Using LDA in VASP 6.6.1, we calculated the volume per atom and density of 9 crystals with the zinc-blende structure, which the table below summarizes. No calculation enters the mean atomic mass, which is fixed by the chemical formula.

<table>
<tr><th>crystal</th><th>volume per atom (Å³)</th><th>density (g/cm³)</th><th>mean atomic mass (u)</th></tr>
<tr><td>CaO</td><td>16.85</td><td>2.763</td><td>28</td></tr>
<tr><td>SrO</td><td>20.68</td><td>4.160</td><td>52</td></tr>
<tr><td>PbO</td><td>20.93</td><td>8.854</td><td>112</td></tr>
<tr><td>SmS</td><td>31.01</td><td>4.884</td><td>91</td></tr>
<tr><td>MgTe</td><td>32.26</td><td>3.910</td><td>76</td></tr>
<tr><td>PbS</td><td>34.00</td><td>5.843</td><td>120</td></tr>
<tr><td>PbSe</td><td>37.86</td><td>6.276</td><td>143</td></tr>
<tr><td>PbTe</td><td>45.33</td><td>6.132</td><td>167</td></tr>
<tr><td>LaBi</td><td>47.23</td><td>6.116</td><td>174</td></tr>
</table>

The mean atomic mass mostly increases together with the volume per atom. Compared with PbO, MgTe has a larger volume per atom (32.26 Å³ against 20.93 Å³) but a lower mean atomic mass (76 u against 112 u), contrary to the trend. In the series PbO 20.93 Å³, PbS 34.00 Å³, PbSe 37.86 Å³, PbTe 45.33 Å³, the volume per atom rises at each step down the group.